### Computed ionisation energy, band gap, electron affinity and mean nearest-neighbour distance across films with (110) faces

This table gives the ionisation energy, band gap, electron affinity and mean nearest-neighbour distance of 10 films with (110) faces as calculated with PBE+D4 in CP2K.

```
crystal        crystal structure                     film  ionisation energy (eV)  band gap (eV)  electron affinity (eV)  mean nearest-neighbour distance (Å)
Cd3TeSe2(110)                  –  13 Å, Te at the surface                    5.24            0.9                   4.313                                2.656
SrCaSbI(110)              P4/mmm                   13.2 Å                    3.55            0.4                   3.170                                3.182
In5P3N2(110)                   –   10 Å, N at the surface                    4.77            0.2                   4.588                                2.345
InP(110)                       –   10 Å, P at the surface                    5.13            1.1                   4.038                                2.541
In5As2P3(110)                  –  10 Å, As at the surface                    4.74            0.9                   3.818                                2.555
KCl(110)               CsCl type                    8.1 Å                    5.40            4.1                   1.269                                3.264
In5Sb2P3(110)                  –  10 Å, Sb at the surface                    4.09            0.2                   3.922                                2.579
CdSe(110)                      –  13 Å, Se at the surface                    5.75            1.2                   4.579                                2.628
Cd3Se2S(110)                   –   13 Å, S at the surface                    5.81            1.1                   4.666                                2.578
GaP(110)             zinc blende                    9.6 Å                    5.29            1.0                   4.267                                2.343
```

In most pairs of crystals, the one with the larger band gap also has the higher ionisation energy. The band gap of KCl(110) is larger than that of Cd3Se2S(110), 4.1 eV compared with 1.1 eV, and still its ionisation energy is lower: 5.40 eV for KCl(110), 5.81 eV for Cd3Se2S(110).